Calculated density and volume per atom of crystals that contain mercury

The following values of density and volume per atom were obtained from PET-OMat-S calculations in UPET 0.3.1 for 9 crystals that contain mercury. The mean atomic masses are obtained from the formulas, not from the calculations.

```
crystal              mean atomic mass (u)  density (g/cm³)  volume per atom (Å³)
MgHgPBr (R3m)                          84            4.701                 29.65
Na4Zn3HgAs4 (I-42m)                    66            4.975                 21.93
BaHgPbSe3 (P-6)                       130            5.110                 42.36
MgHgTe2 (R3m)                         120            5.589                 35.66
Zn3Hg2Te2Se2S (Cm)                    104            6.186                 27.99
Zn2HgAsP (P4mm)                        87            6.471                 22.44
ZnHgSe2 (R3m)                         106            6.497                 27.09
Hg2BiCl (R3m)                         161            6.909                 38.79
BaHg (CsCl type)                      169            7.447                 37.67
```

The density is highest for BaHg, at 7.447 g/cm³, and lowest for MgHgPBr, at 4.701 g/cm³. As a general tendency, the density is higher where the mean atomic mass is higher. The tendency does not hold for every pair. For BaHgPbSe3, the mean atomic mass is higher than for Zn2HgAsP (130 u and 87 u), but the density is lower (5.110 g/cm³ and 6.471 g/cm³). Although its atoms are heavier, BaHgPbSe3 is the less dense of the two. The reason is that they take up more room, with a volume per atom of 42.36 Å³ against 22.44 Å³ for Zn2HgAsP.